# Crystals of three elements: maximum atomic spin moment, density and mean nearest-neighbour distance

The following table holds calculated maximum atomic spin moment, density and mean nearest-neighbour distance for 10 crystals of three elements. We run all calculations with LDA in the unnamed code. LDA typically underestimates volumes slightly, so the densities it gives are slightly too high.

```
crystal            max. spin moment of an atom (μB)  density (g/cm³)  mean nearest-neighbour distance (Å)
Fe5Co4Pt (P4/mmm)                             2.631            10.66                                2.411
CoIr3C (P4/mmm)                               1.182            17.93                                2.107
Fe3CoPd8 (P2/m)                               3.131            11.27                                2.598
Co7Si2Ge2 (P3m1)                              0.487             8.36                                2.261
Fe3CoPt8 (P2/m)                               3.017            18.15                                2.622
Y2Ru2O7 (Fd-3m)                               0.158             6.57                                2.012
MnPt6O8 (Fm-3m)                               2.302            12.86                                2.075
FeCo5Pd2 (P3m1)                               2.495            10.32                                2.435
Be5CoO6 (Cm)                                  2.212             3.78                                1.643
ZnFeCo2 (Heusler)                             2.530             9.34                                2.399
```

For maximum atomic spin moment, the values run between 0.158 μB for Y2Ru2O7 and 3.131 μB for Fe3CoPd8. Most crystals that have a larger maximum atomic spin moment also show a larger mean nearest-neighbour distance. Compare MnPt6O8 with Co7Si2Ge2: MnPt6O8 has the larger maximum atomic spin moment, 2.302 μB against 0.487 μB, while its mean nearest-neighbour distance of 2.075 Å is smaller than the 2.261 Å of Co7Si2Ge2. A mean maximum atomic spin moment of 2.761 μB holds for the 5 crystals that contain iron, against 1.268 μB for the remaining ones.